# Table of maximum zone-centre phonon frequency without LO shift, Young's modulus, minimum optical phonon frequency and bulk modulus for crystals that contain silicon

For 15 crystals that contain silicon, the maximum zone-centre phonon frequency without LO shift, Young's modulus, minimum optical phonon frequency and bulk modulus were calculated with PBE using VASP and are given below.

| crystal | structure | max. phonon at Γ, no LO shift (cm⁻¹) | Young's modulus (GPa) | min. optical phonon at Γ (cm⁻¹) | bulk modulus (GPa) |
|---|---|---|---|---|---|
| CaMg7Si4 | P-43m | 314.61 | 92 | 126.8 | 51.0 |
| Hf2Si2PI | P4mm | 318.30 | 105 | 69.9 | 53.6 |
| MgSiAs2 | Pna2_1 | 388.37 | 72 | 60.1 | 58.0 |
| SiGe | I-4m2 | 459.70 | 133 | 90.8 | 74.7 |
| HfSiO4 | F-43m | 1055.40 | 63 | 51.9 | 108.8 |
| Si2N2O | Cmc2_1 | 1041.31 | 229 | 174.9 | 132.4 |
| Sc2TiSiO7 | Cm | 973.58 | 151 | 143.3 | 141.1 |
| Ni2RuSi6 | I4/mmm | 388.35 | 126 | 114.6 | 153.5 |
| Si2PbC3 | P3m1 | 862.38 | 267 | 101.2 | 155.3 |
| Ni3Si2Ge | Pmmn | 372.46 | 152 | 110.9 | 157.6 |
| VNiSi | half-Heusler | 321.82 | 190 | 268.9 | 167.4 |
| TiSi2C3 | I-4m2 | 807.75 | 224 | 213.8 | 190.1 |
| HfSiCN | P4/mmm | 588.21 | 280 | −367.0 | 194.6 |
| HfSiN2 | P4/mmm | 506.49 | 177 | −365.8 | 198.8 |
| Ir2SiGe | P2_1 | 305.84 | 179 | 91.4 | 224.7 |

The highest bulk modulus in the table is found for Ir2SiGe (224.7 GPa), the lowest for CaMg7Si4 (51.0 GPa). A general tendency is observed for the Young's modulus and the bulk modulus to rise together. One departure is seen for Si2PbC3, whose Young's modulus of 267 GPa is higher than the 177 GPa of HfSiN2, while its bulk modulus of 155.3 GPa is lower than the 198.8 GPa of HfSiN2. The 3 crystals that contain carbon have a mean bulk modulus of 180.0 GPa, against 126.8 GPa for the remaining ones. In the table, negative phonon frequencies denote imaginary frequencies, which indicate that the structure is not stable in this form.